For 7 crystals that contain phosphorus, we calculated the band gaps with HSE06, using the unnamed plane-wave code, and collect the results here. Before these calculations, the crystal structures were relaxed with r2SCAN. Mean atomic mass is set by the formula alone and is not a calculated quantity.

| crystal | band gap (eV) | mean atomic mass (u) |
|---|---|---|
| Ga4AsP3 (R3m) | 2.05 | 55.8 |
| AlIn2P3 (Imm2) | 2.14 | 58.3 |
| Cd2SiSnP4 (I-4) | 1.97 | 61.9 |
| Ga2In2AsP3 (R3m) | 1.27 | 67.1 |
| InP (zinc blende) | 1.35 | 72.9 |
| HfCu2P2 (P-3m1) | 0.00 | 73.5 |
| In4AsP3 (R3m) | 1.00 | 78.4 |

The largest band gap in the table belongs to AlIn2P3 (2.14 eV), the smallest to HfCu2P2 (0.00 eV). Across the table, band gap and mean atomic mass mostly move in opposite directions, a larger band gap usually meaning a lower mean atomic mass. Despite a band gap of 2.14 eV, larger than the 2.05 eV of Ga4AsP3, AlIn2P3 has a mean atomic mass of 58.3 u, which is higher than the 55.8 u of Ga4AsP3.